# Table of calculated density of states near the Fermi level, distance to the site's neighbours and change in volume per atom for point defects in crystals that contain aluminium

The table below lists the density of states near the Fermi level, distance to the site's neighbours and change in volume per atom of 10 point defects in crystals that contain aluminium, calculated with HSEsol in the unnamed code.

```
crystal     crystal structure                      defect  DOS within 0.4 eV of the Fermi level (states/eV per atom)  mean distance to neighbours (Å)  change in volume (%)
Nb4Al3                 P6/mmm  Mo-doped, cell of 28 atoms                                                       0.61                           3.0065                −0.790
AlRu                CsCl type  Mg-doped, cell of 32 atoms                                                       0.61                           2.6092                 0.666
AlPt3              Cu3Au type  Pb-doped, cell of 32 atoms                                                       0.46                           2.8200                 2.019
TiAl3              Cu3Au type  Sn-doped, cell of 32 atoms                                                       0.45                           2.8515                 1.504
Nb2AlMo2C3           P6_3/mmc                     6.25% W                                                       0.35                           2.0604                 0.006
Al2WMo5                 P-4m2  Ti-doped, cell of 32 atoms                                                       0.31                           2.8461                 0.000
Ti2AlC               P6_3/mmc                    12.5% Sn                                                       0.26                           2.9615                 0.708
NbAl3                  I4/mmm  Hg-doped, cell of 36 atoms                                                       0.18                           2.8407                 0.957
Al3Rh2Ru               P4/mmm  Pb-doped, cell of 24 atoms                                                       0.15                           2.6427                 3.253
AlPt                    P2_13                    3.12% Mn                                                       0.12                           2.7049                 0.456
```

In this table, the change in volume per atom shows no clear dependence on the density of states near the Fermi level.